**Table: density and maximum zone-centre phonon frequency without LO shift of crystals that contain aluminium**

The table below lists the density and maximum zone-centre phonon frequency without LO shift of 8 crystals that contain aluminium, calculated with r2SCAN+D4 in the unnamed plane-wave code. Note the mean atomic mass column: it comes straight from the formula rather than from the calculations.

| crystal | structure | mean atomic mass (u) | density (g/cm³) | max. phonon at Γ, no LO shift (cm⁻¹) |
|---|---|---|---|---|
| AlIn3BiAs3 | Amm2 | 100.65 | 5.8 | 301 |
| Al3InAs4 | P-43m | 61.93 | 4.3 | 372 |
| Al4AsP3 | Amm2 | 34.47 | 2.7 | 435 |
| AlSe | Pnnm | 52.98 | 3.4 | 446 |
| AlCuS2 | P6_3/mmc | 38.66 | 3.5 | 510 |
| Al3BAs4 | P-43m | 48.93 | 4.0 | 527 |
| Al3BP4 | P-43m | 26.96 | 2.5 | 578 |
| Al3BN4 | P-43m | 18.47 | 3.4 | 791 |

At the top of the range for maximum zone-centre phonon frequency without LO shift is Al3BN4, with 791 cm⁻¹. At the bottom is AlIn3BiAs3, with 301 cm⁻¹. Crystals with a higher mean atomic mass tend to have a lower maximum zone-centre phonon frequency without LO shift, although the trend is not perfect. Al3BAs4 and Al4AsP3 go against this tendency. The mean atomic mass is higher for Al3BAs4 (48.93 u) than for Al4AsP3 (34.47 u), whereas the maximum zone-centre phonon frequency without LO shift of Al3BAs4, 527 cm⁻¹, is higher than that of Al4AsP3, 435 cm⁻¹. The mean maximum zone-centre phonon frequency without LO shift is 632 cm⁻¹ among the 3 crystals that contain boron and 413 cm⁻¹ among the remainder.